## Computed volume per atom, elastic constant C12, formation energy and linear thermal expansion coefficient at 300 K for crystals that contain gallium

The table gives the volume per atom, elastic constant C12, formation energy and linear thermal expansion coefficient at 300 K of 17 crystals that contain gallium, all of which I computed at the PBEsol level using VASP.

\begin{tabular}{lrrrrr}
\hline
crystal & structure & volume per atom (Å³) & C12 (GPa) & formation energy (eV/atom) & linear thermal expansion at 300 K (×10⁻⁶/K) \\
\hline
Ga2InN3 & P3m1 & 12.7 & 102.4 & -0.35 & 4.1 \\
GaAlAs2 & P3m1 & 22.8 & 47.7 & -0.36 & 4.7 \\
GaAlP2 & I-42d & 20.3 & 63.4 & -0.49 & 3.5 \\
ZnGa2Se4 & I-4 & 23.5 & 30.0 & -0.62 & 8.5 \\
Cr3Ga & Pm-3n & 11.7 & 134.9 & -0.08 & 7.5 \\
Ga3AlAs4 & R3m & 22.7 & 42.4 & -0.34 & 5.8 \\
TiGaCu2 & Heusler & 13.1 & 139.9 & -0.27 & 13.0 \\
Li2GaRh & F-43m & 12.9 & 79.4 & -0.46 & 14.4 \\
ZnGaInSe4 & I-4 & 24.9 & 35.9 & -0.59 & 8.3 \\
Ta3Ga2 & P4/mbm & 16.2 & 125.3 & -0.32 & 6.9 \\
TaGa3 & I4/mmm & 15.4 & 114.9 & -0.23 & 11.5 \\
YScGaN3 & P3m1 & 11.6 & 140.2 & -1.30 & 10.7 \\
GaIn3As4 & P-43m & 26.8 & 45.8 & -0.21 & 5.6 \\
GaInP2 & P3m1 & 22.7 & 48.6 & -0.26 & 4.6 \\
GaAlSb2 & I-42d & 29.0 & 38.9 & -0.11 & 4.6 \\
GaTlAsP & R3m & 24.8 & 39.2 & -0.05 & 6.5 \\
Ga2CoRu & P4/mmm & 12.5 & 161.5 & -0.32 & 11.4 \\
\hline
\end{tabular}

As a rule, though not without exceptions, the crystals with a larger volume per atom are those whose elastic constant C12 is lower. An exception: Ta3Ga2 has a larger volume per atom than Li2GaRh (16.2 Å³ against 12.9 Å³), yet its elastic constant C12 of 125.3 GPa is higher than the 79.4 GPa of Li2GaRh.

I find another exception in GaIn3As4 and ZnGa2Se4. With 26.8 Å³ against 23.5 Å³, GaIn3As4 has the larger volume per atom, but its elastic constant C12 is higher than that of ZnGa2Se4, at 45.8 GPa compared with 30.0 GPa. A nearly identical volume per atom (13.1 Å³ for TiGaCu2, 12.9 Å³ for Li2GaRh) does not imply a similar elastic constant C12: the values are 139.9 GPa and 79.4 GPa. The mean elastic constant C12 is 43.8 GPa for the 4 crystals that contain arsenic and 93.5 GPa for those that do not.